Listed below are 8 crystals of space group Amm2. Their density and volume per atom were calculated in VASP with PBE. Mean atomic mass: from the formula, not from the calculations.

```
crystal     mean atomic mass (u)  density (g/cm³)  volume per atom (Å³)
KYMg6                         34            2.055                 27.65
KMg6Zn                        31            2.042                 25.45
ErSc2Sb3                     104            6.949                 24.79
NaCl                          29            2.259                 21.48
Zr2PdSi4Ge                    59            5.611                 17.53
Na3MgBiO4                     41            4.721                 14.31
SrHf2O5                       66            7.839                 13.89
SmNiC2                        58            7.319                 13.22
```

On the whole, the larger the volume per atom, the lower the density. An exception is ErSc2Sb3: its volume per atom is larger than that of Na3MgBiO4 (24.79 Å³ against 14.31 Å³), yet its density is higher (6.949 g/cm³ against 4.721 g/cm³). Heavier atoms on average (104 u for ErSc2Sb3, 41 u for Na3MgBiO4) make ErSc2Sb3 the denser crystal, even with more volume per atom. KYMg6 has the largest volume per atom (27.65 Å³), and SmNiC2 has the smallest volume per atom (13.22 Å³).